**Crystals of space group R-3m that contain iridium, calculated formation energy, mean nearest-neighbour distance and Fermi velocity**

For 10 crystals of space group R-3m that contain iridium, the formation energy, mean nearest-neighbour distance and Fermi velocity were calculated with PBEsol using Quantum ESPRESSO. The results are given below.

| crystal | formation energy (eV/atom) | mean nearest-neighbour distance (Å) | mean Fermi velocity (×10⁵ m/s) |
|---|---|---|---|
| GaIr | -0.28 | 2.61 | 6.41 |
| RbIrS2 | -0.44 | 2.56 | 2.53 |
| Co2RhIr | 0.08 | 2.57 | 3.57 |
| Co3Ir | 0.10 | 2.47 | 2.97 |
| NiIr | 0.03 | 2.56 | 3.51 |
| PtIr | 0.08 | 2.73 | 4.91 |
| RhIr | -0.02 | 2.69 | 6.15 |
| Al3Ir | -0.33 | 2.62 | 6.33 |
| PdIr | 0.04 | 2.69 | 4.07 |
| CsIrS2 | -0.42 | 2.58 | 2.83 |

The Fermi velocity and the mean nearest-neighbour distance generally rise together across the table. The tendency does not hold for GaIr and PtIr. The Fermi velocity of GaIr is higher, 6.41 ×10⁵ m/s against 4.91 ×10⁵ m/s, but its mean nearest-neighbour distance, 2.61 Å, is smaller than that of PtIr, 2.73 Å.

The mean nearest-neighbour distance ranges from 2.47 Å for Co3Ir to 2.73 Å for PtIr. In the series NiIr 2.56 Å, PdIr 2.69 Å, PtIr 2.73 Å, one element is replaced by the next one down its group, and the mean nearest-neighbour distance rises at each step.